Table of effective electron mass, band gap and effective hole mass: crystals of space group P3m1 that contain selenium

We calculated the effective electron mass, band gap and effective hole mass of 9 crystals of space group P3m1 that contain selenium with WC, using FLEUR MaX-R8.1. The results are collected in the table. The calculations used structures that had first been relaxed with PBEsol. The mean atomic mass in the table is not a result of the calculations. It follows directly from the formula.

```
crystal     electron mass (mₑ)  band gap (eV)  mean atomic mass (u)  hole mass (mₑ)
Zn2Cd2SeS3                0.11           0.68                  66.3            0.31
MgZn2Se3                  0.11           1.41                  65.3            0.28
HgPbSe2                   0.12           0.32                 141.4            0.51
MgZnSe2                   0.13           1.55                  61.9            0.33
CaZnSe2                   0.14           1.26                  65.8            0.64
MgZn3Se2S2                0.15           1.66                  55.3            0.33
MgZn2SeS2                 0.16           1.70                  49.7            0.34
Be5CdSe6                  0.33           1.41                  52.6            0.52
MgPb2SeS2                 0.52           0.88                  97.0            0.66
```

As a rule, the mean atomic mass is lower where the band gap is larger, though the rule is not strict. Compare MgZnSe2 with Be5CdSe6. The band gap of MgZnSe2 is larger (1.55 eV against 1.41 eV), while its mean atomic mass is higher (61.9 u against 52.6 u), contrary to the tendency. If we separate the 5 crystals that contain magnesium from the rest, their mean band gap is 1.44 eV, against 0.92 eV for the rest. No crystal in the table exceeds the band gap of MgZn2SeS2, which is 1.70 eV, and none falls below that of HgPbSe2, which is 0.32 eV. Measured band gaps are usually larger than those calculated with WC. Whether each of these crystals can be made is not something these calculations answer. Some of them exist only on paper.